I computed the mean nearest-neighbour distance and density of 7 crystals of space group R3m at the PBE level with the unnamed plane-wave code, and the table below summarizes the values.

\begin{tabular}{lrr}
\hline
crystal & mean nearest-neighbour distance (Å) & density (g/cm³) \\
\hline
KBrO3 & 1.924 & 2.96 \\
AlInCuO4 & 1.953 & 5.55 \\
YAlGa2N4 & 2.167 & 6.06 \\
Si5Ge3 & 2.390 & 3.45 \\
GaInAs2 & 2.537 & 5.21 \\
Mg4Se3S & 2.543 & 2.93 \\
In5AsP4 & 2.588 & 4.74 \\
\hline
\end{tabular}

For these crystals, knowing the density says little about the mean nearest-neighbour distance. The mean density is 5.17 g/cm³ among the 3 crystals that contain indium and 3.85 g/cm³ among the others. Of the crystals in the table, YAlGa2N4 has the highest density (6.06 g/cm³) and Mg4Se3S the lowest (2.93 g/cm³).